### Table: distance to the site's neighbours and change in volume per atom of point defects in crystals that contain phosphorus

We look at 15 point defects in crystals that contain phosphorus. Their distance to the site's neighbours and change in volume per atom were calculated with PBE. The code was Quantum ESPRESSO 7.5.

```
crystal     crystal structure                      defect  mean distance to neighbours (Å)  change in volume (%)
Al2B3PN4                 Imm2                    6.67% Si                             1.81                 1.542
AlB2SbP2                 P3m1  Si-doped, cell of 24 atoms                             2.06                -3.541
Al2Ga4P3N3               P3m1  Ge-doped, cell of 36 atoms                             2.35                 0.345
Al5GaAsP5                  Cm                       20% S                             2.42                -0.744
Ga3InP4                 P-43m                    12.5% Si                             2.45                 0.993
Al2PN                    R-3m   S-doped, cell of 28 atoms                             2.46                 0.593
GaInP2                   P3m1  Cd-doped, cell of 36 atoms                             2.53                -0.331
GaP               zinc blende                    12.5% Se                             2.56                 3.083
AlGa2In2P5                R3m                      20% Si                             2.58                 0.827
Ti2PN                    R-3m                      25% Se                             2.60                 1.984
In6SbAs4P                  R3  Si-doped, cell of 24 atoms                             2.60                -0.401
In2AsP                     Cm  Sn-doped, cell of 24 atoms                             2.64                 1.099
YP                  rock salt                      25% Zr                             2.78                -5.756
BaCa2AsP                 P4mm   S-doped, cell of 30 atoms                             2.85                -0.015
BaCd2P2                 P-3m1   S-doped, cell of 30 atoms                             2.86                 0.897
```

The change in volume per atom ranges from -5.756 % for YP with 25% Zr to 3.083 % for GaP with 12.5% Se. Sorting by distance to the site's neighbours gives no clear order in change in volume per atom. The two look unrelated in this set.